Calculated volume per atom, minimum direct gap and effective electron mass of crystals that contain scandium

We calculated the volume per atom, minimum direct gap and effective electron mass of 11 crystals that contain scandium with WC, using SIESTA 5.4.2. The results are given in the table.

| crystal | volume per atom (Å³) | minimum direct gap (eV) | electron mass (mₑ) |
|---|---|---|---|
| ScGa2InS6 (R3) | 19.9 | 1.29 | 0.4 |
| Sr2ScNbO6 (Amm2) | 13.3 | 1.37 | 0.8 |
| ScAlIn2N4 (Cm) | 14.0 | 1.45 | 0.2 |
| Sc5In2N7 (R-3m) | 11.7 | 1.47 | 0.5 |
| ScZnInO4 (R3m) | 12.6 | 1.83 | 0.3 |
| CuScO2 (R-3m) | 12.5 | 2.29 | 0.7 |
| ScGa2InO6 (R3) | 11.0 | 2.75 | 0.3 |
| ScAlIn2O6 (R3) | 11.5 | 2.77 | 0.3 |
| LaScAl2O6 (P3m1) | 11.2 | 2.97 | 0.4 |
| ScAlGa2O6 (R3) | 10.0 | 3.95 | 0.4 |
| Sc2SiGeO7 (Cm) | 11.9 | 4.63 | 2.4 |

At 19.9 Å³, the volume per atom of ScGa2InS6 is the largest in the set. The volume per atom of ScAlGa2O6 is the smallest, at 10.0 Å³. There is a tendency for the minimum direct gap to decrease as the volume per atom increases. For Sc2SiGeO7 and ScGa2InO6 the order is not as expected. Sc2SiGeO7 has a larger volume per atom (11.9 Å³ against 11.0 Å³) and a larger minimum direct gap (4.63 eV against 2.75 eV).